Below are 15 crystals of space group P-3m1 that contain oxygen with their band gap and formation energy. The values were calculated with PBE, using GPAW. The mean atomic mass in the table is not a calculated result. It follows from the formula.

| crystal | band gap (eV) | mean atomic mass (u) | formation energy (eV/atom) |
|---|---|---|---|
| LaYO3 | 4.02 | 55 | −3.426 |
| Lu2O3 | 3.66 | 80 | −3.411 |
| LaScO3 | 3.04 | 46 | −3.280 |
| SrZrAl2O6 | 2.35 | 33 | −2.890 |
| Ba3HfTi2O9 | 2.12 | 55 | −3.138 |
| Sr2MnSnO6 | 1.56 | 44 | −2.081 |
| SrAl2SnO6 | 1.17 | 36 | −2.304 |
| AlGaCu2O4 | 1.11 | 36 | −1.651 |
| Mg3SeO2 | 0.00 | 31 | −1.889 |
| BaAg2O2 | 0.00 | 77 | −0.914 |
| ScMnAu2O4 | 0.00 | 70 | −1.579 |
| Nb4BPO2 | 0.00 | 56 | −1.071 |
| Zr2NbO6 | 0.00 | 41 | −3.009 |
| La3Ti2AlO9 | 0.00 | 46 | −3.158 |
| HfV2O6 | 0.00 | 42 | −2.415 |

Crystals with a larger band gap mostly have a lower formation energy, though not without exceptions. Not every pair follows the tendency. Sr2MnSnO6 has a larger band gap than La3Ti2AlO9 (1.56 eV against 0.00 eV), yet its formation energy of −2.081 eV/atom is higher than the −3.158 eV/atom of La3Ti2AlO9. The 3 crystals that contain lanthanum have a mean formation energy of −3.288 eV/atom. For the others the mean is −2.196 eV/atom.